**The density, lattice parameter a and formation energy of crystals of space group Pmmm that contain fluorine**

For 10 crystals of space group Pmmm that contain fluorine, the table gives the density, lattice parameter a and formation energy as calculated with SevenNet-0 in SevenNet.

\begin{tabular}{lrrr}
\hline
crystal & density (g/cm³) & a (Å) & formation energy (eV/atom) \\
\hline
Ba3HfF10 & 5.80 & 3.96 & -3.778 \\
Sr3HfF10 & 5.39 & 3.82 & -3.775 \\
HfPb3F10 & 8.18 & 3.81 & -2.784 \\
HfSn3F10 & 6.19 & 3.75 & -2.663 \\
HfGe3F10 & 5.64 & 3.62 & -2.396 \\
Ti2NClF2 & 3.71 & 3.04 & -2.310 \\
Ti2BrNF2 & 4.34 & 3.09 & -2.199 \\
Ti2INF2 & 4.82 & 3.14 & -2.037 \\
NaZnHF2 & 3.70 & 2.98 & -1.569 \\
Ti2Pb2P3F3 & 6.23 & 3.97 & -1.436 \\
\hline
\end{tabular}

The lattice parameter a of Ti2Pb2P3F3, 3.97 Å, is the largest in the table, and that of NaZnHF2, 2.98 Å, is the smallest. A higher density mostly goes with a larger lattice parameter a. The tendency does not hold for HfPb3F10 and Ba3HfF10: the density of HfPb3F10 is higher (8.18 g/cm³ against 5.80 g/cm³), but its lattice parameter a, 3.81 Å, is smaller than that of Ba3HfF10, 3.96 Å. HfSn3F10 likewise departs from the trend. With a higher density than Sr3HfF10 (6.19 g/cm³ against 5.39 g/cm³), it has a lattice parameter a that is smaller, 3.75 Å against 3.82 Å. The 3 crystals that contain nitrogen have a mean lattice parameter a of 3.09 Å, the others one of 3.70 Å. The lattice parameter a increases at each step of the series HfGe3F10 3.62 Å, HfSn3F10 3.75 Å, HfPb3F10 3.81 Å, where a single element moves down its group.